Crystals that contain magnesium: transverse speed of sound and minimum optical phonon frequency

In this exercise we work with 19 crystals that contain magnesium, whose transverse speed of sound and minimum optical phonon frequency were computed at the MACE-MPA-0 level in MACE 0.3.16.

```
crystal	structure	transverse speed of sound (km/s)	min. optical phonon at Γ (cm⁻¹)
Mg2GaIn2Hg	Pm	0.95	21.33
Mg2AgAu	P4/mmm	1.78	49.95
MgTiPd2	P4/mmm	1.93	84.36
Y2Mg3As4	P-43m	1.94	48.76
MgZn2SnO4	Pm	1.97	70.28
Mg2Zn2CdSe5	R3m	2.08	28.37
LiMgGa2	P2/m	2.19	48.41
Mg3Cd5O8	Pm	2.27	52.65
MgNi4S6	R-3	2.46	82.74
MgIn2GeO6	P-6m2	2.90	65.11
MgMn3F8	Immm	2.92	84.19
Li4Mg2SiSn	Cmm2	3.15	57.41
Mg5HgO6	P2/m	3.61	74.82
MgSi2O4	Imma	3.62	113.99
MgZnGa4O8	F-43m	3.64	121.18
CaMgO4	P2_1/c	3.65	120.33
LaMg2SbO6	R-3	3.82	101.44
Mg2TaSb3O12	Cmm2	3.86	87.17
Mg2ZrTiO6	R3	4.26	186.49
```

The minimum optical phonon frequency ranges from 21.33 cm⁻¹ for Mg2GaIn2Hg up to 186.49 cm⁻¹ for Mg2ZrTiO6. If the rows are compared pairwise, the one with the higher transverse speed of sound usually also has the higher minimum optical phonon frequency. Compare Li4Mg2SiSn with MgTiPd2. With 3.15 km/s against 1.93 km/s, Li4Mg2SiSn has the higher transverse speed of sound, and still its minimum optical phonon frequency is lower: 57.41 cm⁻¹ against 84.36 cm⁻¹. Among the crystals, 10 contain oxygen. Their mean minimum optical phonon frequency is 99.35 cm⁻¹, while that of the others is 56.17 cm⁻¹.